**Point defects in crystals that contain iodine and their calculated maximum shift of a host atom and defect formation energy**

We computed the maximum shift of a host atom and defect formation energy of 10 point defects in crystals that contain iodine with SevenNet-l3i5+D3(BJ) in SevenNet 0.13.0. The values are listed below.

```
crystal,crystal structure,defect,max. shift of a host atom (Å),defect formation energy (eV)
KNaI2,R-3m,"K vacancy, cell of 27 atoms",0.08,2.8
BaIF,P4/nmm,"I vacancy, cell of 23 atoms",0.11,2.4
BaSrPI,R3m,"Ba vacancy, cell of 27 atoms",0.19,3.6
Pb2I3Br,P3m1,"Pb vacancy (next to 3 Br and 3 I), cell of 23 atoms",0.27,2.7
SbSeI,Pnma,"Se-on-I antisite, cell of 36 atoms",0.31,1.0
Ag5IO6,R-3c,"H interstitial, cell of 25 atoms",0.45,-0.2
KLiAgI3,Pmm2,"K-on-Ag antisite, cell of 24 atoms",0.55,-2.0
PI3,R-3,"I vacancy, cell of 31 atoms",0.61,1.5
Cs2PtI6,Fm-3m,"Pt vacancy, cell of 35 atoms",0.70,2.0
LiIO3,P6_3,"F interstitial, cell of 31 atoms",1.50,-0.2
```

The largest maximum shift of a host atom in the table belongs to the F interstitial in LiIO3, with 1.50 Å, and the smallest maximum shift of a host atom to the K vacancy in KNaI2, with 0.08 Å. Looking down the table, one sees that the maximum shift of a host atom mostly runs opposite to the defect formation energy: crystals with a higher defect formation energy usually have a smaller maximum shift of a host atom. A comparison of the Pt vacancy in Cs2PtI6 with the H interstitial in Ag5IO6 runs against this tendency: the Pt vacancy in Cs2PtI6 has a higher defect formation energy (2.0 eV against -0.2 eV), and yet its maximum shift of a host atom, 0.70 Å, is larger than the 0.45 Å of the H interstitial in Ag5IO6.

Defect energies are for neutral defects, with atoms exchanged with the pure elements.